The table lists the net spin moment per atom and formation energy of 11 crystals that contain titanium, as calculated with LDA in SIESTA.

```
crystal,structure,net moment per atom (μB),formation energy (eV/atom)
TiZn2,cubic Laves,0.261,-0.269
RbTiSeO,Pmm2,0.249,-1.748
TiAlO3,R3c,0.198,-3.403
ZrHfTiMoO8,P2,0.157,-3.358
TiVO4,Pmc2_1,0.153,-3.024
TiNiSn,Amm2,0.082,-0.179
Ti3VO8,C222,0.074,-3.392
Ti2NbVSe8,Pmmm,0.072,-0.827
ZrHfTiNbO8,P2,0.034,-3.528
TiCoGe,P-62m,0.000,-0.687
Ti2NbVS8,Pmmm,0.000,-1.268
```

The net spin moment per atom and the formation energy do not appear to be related in any clear way here. Averaged over the 3 crystals that contain niobium, the net spin moment per atom is 0.035 μB. For the other crystals the average is 0.147 μB.